**Summary of minimum direct gaps across crystals with the wurtzite structure**

The table lists minimum direct gaps for 8 crystals with the wurtzite structure, calculated with G0W0@LDA in ABINIT. Relaxation was done separately, with PBEsol, ahead of these calculations. Mean atomic mass comes from the formula alone, not from the calculations.

| crystal | mean atomic mass (u) | minimum direct gap (eV) |
|---|---|---|
| CuH | 32 | 1.8 |
| CuCl | 49 | 1.8 |
| AlP | 29 | 3.2 |
| BP | 21 | 3.6 |
| MgSe | 52 | 3.8 |
| SiC | 20 | 5.0 |
| LiCl | 21 | 8.9 |
| BeO | 13 | 10.7 |

In most cases a higher mean atomic mass comes with a smaller minimum direct gap. The comparison between MgSe and CuH breaks the pattern. The mean atomic mass is 52 u for MgSe and 32 u for CuH, but the minimum direct gap of MgSe, 3.8 eV, is larger than the 1.8 eV found for CuH.